We compute the minimum direct gap and formation energy of 14 crystals that contain chlorine with r2SCAN+rVV10, using the unnamed plane-wave code, and collect the results in the table.

\begin{tabular}{lrr}
\hline
crystal & minimum direct gap (eV) & formation energy (eV/atom) \\
\hline
CaCl2 (fluorite) & 5.282 & -2.7685 \\
Lu2Cl3F3 (P-6m2) & 4.976 & -3.0563 \\
Ca5Br8Cl2 (P4/n) & 4.918 & -2.5488 \\
Ba5Br8Cl2 (P4/n) & 4.848 & -2.8119 \\
Y2Cl3F3 (P-6m2) & 4.741 & -3.1937 \\
RbKAl2Cl8 (Cmmm) & 4.439 & -1.9324 \\
Sc2Cl3F3 (P-6m2) & 2.494 & -2.7837 \\
K2PtCl4 (P4/mmm) & 2.118 & -1.6140 \\
Cs2TiBr3Cl3 (R3m) & 1.965 & -2.1039 \\
K2PdCl4 (P4/mmm) & 1.744 & -1.6598 \\
Ga2CCl2 (P-3m1) & 1.666 & -0.3635 \\
H5C9SClO (P-1) & 1.420 & -0.1494 \\
Ga2NCl (P-6m2) & 0.708 & -0.4120 \\
PtIClO8 (R3) & 0.518 & 0.0847 \\
\hline
\end{tabular}

Crystals with a larger minimum direct gap mostly have a lower formation energy. One exception involves CaCl2 and Y2Cl3F3. The minimum direct gap of CaCl2 is larger (5.282 eV against 4.741 eV), but its formation energy is higher (−2.7685 eV/atom against −3.1937 eV/atom). Of all entries, CaCl2 has the largest minimum direct gap, at 5.282 eV, and PtIClO8 has the smallest, at 0.518 eV.